# Results for oxygen interstitials: defect formation energy and maximum shift of a host atom

For 17 oxygen interstitials, the defect formation energy and maximum shift of a host atom were calculated with MACE-MPA-0 using MACE, and the results are given below.

```json
[
  {"crystal": "CsCaH3", "crystal structure": "R-3m", "defect": "O interstitial, −1% biaxial strain in the (111) plane, cell of 46 atoms", "defect formation energy (eV)": -4.04, "max. shift of a host atom (Å)": 1.1},
  {"crystal": "AlIn3O6", "crystal structure": "R3", "defect": "O interstitial, cell of 41 atoms", "defect formation energy (eV)": 1.82, "max. shift of a host atom (Å)": 0.9},
  {"crystal": "Mg2SiGeO6", "crystal structure": "Cm", "defect": "O interstitial, cell of 31 atoms", "defect formation energy (eV)": 0.91, "max. shift of a host atom (Å)": 0.7},
  {"crystal": "LiNbO3", "crystal structure": "R3c", "defect": "O interstitial, cell of 41 atoms", "defect formation energy (eV)": 1.45, "max. shift of a host atom (Å)": 0.6},
  {"crystal": "ZnIn2Se4", "crystal structure": "I-4", "defect": "O interstitial, −1% biaxial strain in the (001) plane, cell of 36 atoms", "defect formation energy (eV)": -0.36, "max. shift of a host atom (Å)": 0.6},
  {"crystal": "Al2GaBP3N", "crystal structure": "Amm2", "defect": "O interstitial, cell of 33 atoms", "defect formation energy (eV)": -2.64, "max. shift of a host atom (Å)": 0.6},
  {"crystal": "Sc4InN5", "crystal structure": "C2/m", "defect": "O interstitial, cell of 31 atoms", "defect formation energy (eV)": 1.12, "max. shift of a host atom (Å)": 0.5},
  {"crystal": "HfSn3C4", "crystal structure": "P-43m", "defect": "O interstitial, cell of 33 atoms", "defect formation energy (eV)": -2.49, "max. shift of a host atom (Å)": 0.5},
  {"crystal": "LaGa2", "crystal structure": "Cmmm", "defect": "O interstitial, −2.4% biaxial strain in the (11-20) plane, cell of 25 atoms", "defect formation energy (eV)": -3.87, "max. shift of a host atom (Å)": 0.5},
  {"crystal": "Ba2IrO4", "crystal structure": "I4/mmm", "defect": "O interstitial, cell of 36 atoms", "defect formation energy (eV)": 0.38, "max. shift of a host atom (Å)": 0.4},
  {"crystal": "Si5Ge", "crystal structure": "Cm", "defect": "O interstitial, cell of 37 atoms", "defect formation energy (eV)": -3.32, "max. shift of a host atom (Å)": 0.3},
  {"crystal": "TiN", "crystal structure": "rock salt", "defect": "O interstitial, cell of 33 atoms", "defect formation energy (eV)": 1.68, "max. shift of a host atom (Å)": 0.3},
  {"crystal": "LaYSc2O6", "crystal structure": "R3", "defect": "O interstitial, cell of 31 atoms", "defect formation energy (eV)": 0.39, "max. shift of a host atom (Å)": 0.3},
  {"crystal": "HfTiSi4", "crystal structure": "C2/m", "defect": "O interstitial, cell of 37 atoms", "defect formation energy (eV)": -1.36, "max. shift of a host atom (Å)": 0.2},
  {"crystal": "Si3Ge3N8", "crystal structure": "P-6", "defect": "O interstitial, cell of 29 atoms", "defect formation energy (eV)": 1.66, "max. shift of a host atom (Å)": 0.2},
  {"crystal": "HfNbC2", "crystal structure": "R-3m", "defect": "O interstitial, cell of 29 atoms", "defect formation energy (eV)": 1.15, "max. shift of a host atom (Å)": 0.2},
  {"crystal": "Mg", "crystal structure": "fcc", "defect": "O interstitial, cell of 28 atoms", "defect formation energy (eV)": -4.34, "max. shift of a host atom (Å)": 0.0}
]
```

The maximum shift of a host atom and the defect formation energy appear to be unrelated for the crystals listed here. The 5 crystals that contain oxygen have a mean defect formation energy of 0.99 eV, the remaining ones a mean of −1.40 eV. Among the listed crystals, the defect formation energy of the O interstitial in AlIn3O6 is highest and that of the O interstitial in Mg is lowest, with 1.82 eV and −4.34 eV respectively. Neutral defects are considered, with energies referenced to the pure elements for the atoms exchanged.